## Table of work function and net spin moment per atom for films with (010) faces

The table contains 6 films with (010) faces. For each crystal it shows the work function and net spin moment per atom, calculated with PBE in SIESTA. The structures used here are not relaxed with the same method. They were relaxed earlier with PBEsol.

```
crystal	crystal structure	film	work function (eV)	net moment per atom (μB)
FeCoB(010)	Ima2	7.5 Å	3.4	1.1
CsCrCl3(010)	C2/m	14.2 Å	3.5	0.8
MnFeCo2(010)	Imm2	4.0 Å	4.3	2.5
CoNiCu(010)	Imm2	7.0 Å	4.4	0.8
TiNbO4(010)	Pnc2	7.0 Å	4.5	0.0
NbVO4(010)	P2_1/c	9.4 Å	5.2	0.3
```

The largest work function in the table belongs to NbVO4(010) (5.2 eV), and the smallest to FeCoB(010) (3.4 eV). Crystals with a larger net spin moment per atom mostly have a smaller work function. This is a tendency, not a strict rule. The tendency does not hold for MnFeCo2(010) and FeCoB(010). For MnFeCo2(010), the net spin moment per atom is 2.5 μB and the work function is 4.3 eV. For FeCoB(010), they are 1.1 μB and 3.4 eV. So MnFeCo2(010) has the larger net spin moment per atom but the larger work function.